# Table of films that contain cadmium with electron affinity and minimum direct gap

The table lists electron affinity and minimum direct gap for 14 films that contain cadmium. I calculated all values with LDA in VASP 6.6.1. Before computing the values, I relaxed the structures with r2SCAN.

```
crystal,crystal structure,film,electron affinity (eV),minimum direct gap (eV)
CdGeAs2(110),I-42d,6.3 Å,4.877,0.5
CdS(10-10),wurtzite,10.7 Å,4.848,1.3
Cd3Te2Se(010),Imm2,20.2 Å,4.777,0.7
Cd2TeSe(100),Pmn2_1,8.9 Å,4.441,1.3
ZnCd2Te2Se(010),Imm2,8.8 Å,4.409,1.0
MgCdSe2(11-20),R-3m,3.9 Å,4.402,1.2
Cd5Te4Se(100),I-4m2,9.1 Å,4.344,1.2
CdHgTeSe(11-20),P3m1,4.6 Å,4.052,1.7
CdTe(11-20),wurtzite,6.9 Å,4.008,1.7
NaCdSb(010),Pnma,7.1 Å,3.977,0.5
Zn2CdSe3(11-20),P3m1,4.1 Å,3.943,2.1
InCdSbS(11-20),R3m,4.4 Å,3.746,1.8
Na4ZnCdS4(001),I222,21.8 Å,3.105,1.9
CsCdBr3(10-10),P6_3/mmc,6.6 Å,2.889,3.0
```

The electron affinity ranges from 2.889 eV for CsCdBr3(10-10) to 4.877 eV for CdGeAs2(110). Crystals with a larger minimum direct gap mostly have a smaller electron affinity. CdS(10-10) and NaCdSb(010) go against this. CdS(10-10) has the larger minimum direct gap (1.3 eV against 0.5 eV), yet its electron affinity is larger: 4.848 eV against 3.977 eV.